The table below lists mean nearest-neighbour distance and density for 8 crystals that contain molybdenum. All values were calculated with PBEsol in VASP.

\begin{tabular}{lrrr}
\hline
crystal & structure & mean nearest-neighbour distance (Å) & density (g/cm³) \\
\hline
MgCuMo2O8 & P2 & 1.863 & 5.282 \\
MoB3 & R-3m & 1.867 & 5.889 \\
HfW2MoO8 & P2/m & 1.976 & 9.324 \\
MoBi2O6 & Cmce & 2.050 & 8.505 \\
HfCo4Mo & F-43m & 2.480 & 11.561 \\
TaWMo4 & Cmmm & 2.704 & 13.153 \\
NbWMo5 & Fmm2 & 2.710 & 11.450 \\
Ta2W2Mo & Fmm2 & 2.722 & 16.792 \\
\hline
\end{tabular}

Ta2W2Mo has the highest density in the table, at 16.792 g/cm³. MgCuMo2O8 has the lowest, at 5.282 g/cm³. Sorting by mean nearest-neighbour distance roughly sorts by density too. A larger mean nearest-neighbour distance mostly means a higher density. The trend fails for MoBi2O6 and HfW2MoO8. Of the two, MoBi2O6 has the larger mean nearest-neighbour distance, at 2.050 Å against 1.976 Å. Yet its density of 8.505 g/cm³ is lower than the 9.324 g/cm³ of HfW2MoO8. Mean density: 12.680 g/cm³ for the 4 crystals that contain tungsten, 7.809 g/cm³ for the rest. The mean nearest-neighbour distance of NbWMo5 is 2.710 Å, close to the 2.722 Å of Ta2W2Mo. The density is not close: 11.450 g/cm³ for NbWMo5, 16.792 g/cm³ for Ta2W2Mo.